The table below lists the heat capacity at 300 K, linear thermal expansion coefficient at 300 K, shear modulus and volume per atom of 10 crystals of two elements, calculated with PBEsol in VASP.

```
crystal     structure  isobaric heat capacity at 300 K (J/(K·mol of atoms))  linear thermal expansion at 300 K (×10⁻⁶/K)  shear modulus (GPa)  volume per atom (Å³)
BP        zinc blende                                                    15                                            3               163.56                  11.6
TaMo2            Fmmm                                                    24                                            5               108.07                  16.0
CrW         CsCl type                                                    23                                            5               137.44                  13.4
AlN         rock salt                                                    16                                            7               228.42                   8.3
VSi2           P6_222                                                    21                                            8               157.55                  12.5
InNi           P6/mmm                                                    24                                           11                57.51                  16.8
SrS         rock salt                                                    24                                           13                34.60                  26.7
Ca2Pb    antifluorite                                                    25                                           15                20.29                  35.6
CaF2             Pnma                                                    22                                           20                32.60                  12.2
InBr             Cmcm                                                    27                                           42                 9.81                  30.3
```

- As a rule, the shear modulus goes down as the linear thermal expansion coefficient at 300 K goes up, though not in every case.
- It does not hold for VSi2 and TaMo2. Here the crystal with the larger linear thermal expansion coefficient at 300 K, VSi2 (8 ×10⁻⁶/K against 5 ×10⁻⁶/K), is also the one whose shear modulus is higher (157.55 GPa against 108.07 GPa).
- InBr has the largest linear thermal expansion coefficient at 300 K in the table, at 42 ×10⁻⁶/K, and BP the smallest, at 3 ×10⁻⁶/K.